Calculated values of the band gaps follow for 10 crystals of three elements. The method is B3PW91, and the program is PySCF. The structures used here are those relaxed with PBE+D3(BJ). The column of mean atomic mass is derived from the formula and is not a result of the calculations.

```
crystal         mean atomic mass (u)  band gap (eV)
CuBiCl4 (C2/m)                  69.1            1.9
SiPbCl6 (C2)                    56.0            4.9
MoTeSe (R3m)                   100.8            1.5
CuSbCl4 (C2/m)                  54.5            1.9
AlB3N4 (Pmm2)                   14.4            4.4
WMoSe4 (P-6m2)                  99.3            1.7
SiPbI6 (C2)                    124.6            1.6
AlBN2 (P-6m2)                   16.5            3.9
Al2PN (P-6m2)                   24.7            1.5
BiSbTe3 (R3m)                  142.7            0.6
```

A higher mean atomic mass generally goes with a smaller band gap. CuBiCl4 and Al2PN run against this tendency. CuBiCl4 has the higher mean atomic mass, 69.1 u against 24.7 u, but its band gap, 1.9 eV, is larger than the 1.5 eV of Al2PN.